The table lists the shear modulus, Poisson's ratio, transverse speed of sound and density of 12 crystals that contain aluminium, as calculated with MACE-MPA-0 in MACE.

| crystal | structure | shear modulus (GPa) | Poisson's ratio | transverse speed of sound (km/s) | density (g/cm³) |
|---|---|---|---|---|---|
| Al4Cu | C2/m | 19 | 0.3940 | 2.3 | 3.687 |
| Al4Bi2SbAs | P-4m2 | 20 | 0.3244 | 2.0 | 5.049 |
| Al3Cu | Cu3Au type | 22 | 0.3868 | 2.4 | 4.002 |
| AlPO4 | C222_1 | 30 | -0.0936 | 3.8 | 2.103 |
| Al3NiCuRu | Amm2 | 61 | 0.3166 | 3.1 | 6.326 |
| TiAlCoRh | P4mm | 77 | 0.3218 | 3.2 | 7.343 |
| AlRu2W | Heusler | 84 | 0.3714 | 2.6 | 12.041 |
| Al2CuRu | P4/mmm | 90 | 0.2646 | 3.6 | 6.764 |
| Al2Ga3InN6 | Cm | 96 | 0.2504 | 4.3 | 5.335 |
| TiAl2Ru3 | P-3m1 | 117 | 0.2612 | 3.8 | 8.015 |
| TaNbAl2Fe4 | R-3m | 125 | 0.2793 | 3.8 | 8.816 |
| ScAl6GaN8 | C2/m | 152 | 0.2290 | 5.8 | 4.454 |

The transverse speed of sound is mostly higher where the shear modulus is higher. Against this trend, the transverse speed of sound of AlRu2W (2.6 km/s) is lower than that of AlPO4 (3.8 km/s), even though the shear modulus of AlRu2W (84 GPa) is higher than that of AlPO4 (30 GPa).

For the 4 crystals that contain copper, the shear modulus averages 48 GPa, whereas the remaining crystals average 88 GPa. The highest shear modulus in the table is found for ScAl6GaN8 (152 GPa), the lowest for Al4Cu (19 GPa).